# Crystals of space group P4/nmm, calculated density, transverse speed of sound and Young's modulus

For 13 crystals of space group P4/nmm, the density, transverse speed of sound and Young's modulus given below were calculated with PET-OMat-S, using UPET.

| crystal | density (g/cm³) | transverse speed of sound (km/s) | Young's modulus (GPa) |
|---|---|---|---|
| WSiGe | 10.81 | 3.457 | 311.78 |
| Ti2NiCu | 6.50 | 3.123 | 164.69 |
| ZnCr4Ga | 7.41 | 3.101 | 163.56 |
| TiVCo4Sn2 | 8.57 | 3.072 | 208.49 |
| TaNbN | 11.92 | 2.617 | 220.54 |
| TaSeN | 10.70 | 2.551 | 183.49 |
| LiAlGe | 3.20 | 2.491 | 51.09 |
| ZrAg | 8.15 | 2.351 | 117.38 |
| MnInGe | 7.53 | 2.332 | 99.40 |
| ThAs2 | 8.71 | 2.062 | 97.66 |
| LaZn2AlAs | 5.95 | 1.942 | 60.61 |
| LaAuSb2 | 9.09 | 1.776 | 74.34 |
| NaHgSb | 6.65 | 0.985 | 17.70 |

Where the Young's modulus is higher, the density is mostly higher too. Contrary to this tendency, the density of Ti2NiCu (6.50 g/cm³) is lower than that of LaAuSb2 (9.09 g/cm³), even though the Young's modulus of Ti2NiCu (164.69 GPa) is higher than that of LaAuSb2 (74.34 GPa).